Crystals that contain aluminium: density and mean nearest-neighbour distance

For 8 crystals that contain aluminium, the density and mean nearest-neighbour distance were computed at the PET-OMAD-S level with UPET. The table gives the results. No calculation was needed for the mean atomic mass, which follows from the formula.

```json
[
  {"crystal": "AlAsO4", "structure": "I-4", "density (g/cm³)": 2.780, "mean atomic mass (u)": 27.7, "mean nearest-neighbour distance (Å)": 1.72},
  {"crystal": "Al3BN4", "structure": "Cm", "density (g/cm³)": 3.305, "mean atomic mass (u)": 18.5, "mean nearest-neighbour distance (Å)": 1.74},
  {"crystal": "AlBiO4", "structure": "I-4", "density (g/cm³)": 4.282, "mean atomic mass (u)": 50.0, "mean nearest-neighbour distance (Å)": 1.81},
  {"crystal": "Al2GaSb2N", "structure": "Imm2", "density (g/cm³)": 4.938, "mean atomic mass (u)": 63.5, "mean nearest-neighbour distance (Å)": 2.18},
  {"crystal": "AlGa2InP4", "structure": "R3m", "density (g/cm³)": 3.916, "mean atomic mass (u)": 50.6, "mean nearest-neighbour distance (Å)": 2.38},
  {"crystal": "Al3In2As3P2", "structure": "R3m", "density (g/cm³)": 4.155, "mean atomic mass (u)": 59.7, "mean nearest-neighbour distance (Å)": 2.46},
  {"crystal": "Al2GaInSe6", "structure": "R3", "density (g/cm³)": 5.438, "mean atomic mass (u)": 71.2, "mean nearest-neighbour distance (Å)": 2.55},
  {"crystal": "Al8CuAg3", "structure": "C222", "density (g/cm³)": 5.042, "mean atomic mass (u)": 50.3, "mean nearest-neighbour distance (Å)": 2.61}
]
```

The mean nearest-neighbour distance spans from 1.72 Å for AlAsO4 to 2.61 Å for Al8CuAg3. In most pairs of crystals, the one with the larger mean nearest-neighbour distance also has the higher density. An exception appears between AlGa2InP4 (mean nearest-neighbour distance 2.38 Å, density 3.916 g/cm³) and AlBiO4 (mean nearest-neighbour distance 1.81 Å, density 4.282 g/cm³). The mean nearest-neighbour distance is larger for AlGa2InP4, but its density is lower.